The layer spacing and electron affinity of 6 sheets that contain bismuth follow. They were calculated with SIESTA, using PBE+D3.

```
crystal	form	layer spacing (Å)	electron affinity (eV)
CdBiClO2	2 layers	6.08	3.8
BiSbTe3	2 layers	10.18	4.5
Bi2Te2Se	turned 180°, Te over Te	11.20	4.5
LaBiS2O	2 layers	14.02	4.6
Bi2Sb2Te3Se3	2 layers	9.87	4.7
Bi2S3	parallel, S over Bi	9.46	5.4
```

The electron affinity does not predict the layer spacing here. No clear tendency is visible. The electron affinity ranges from 3.8 eV for CdBiClO2 to 5.4 eV for Bi2S3.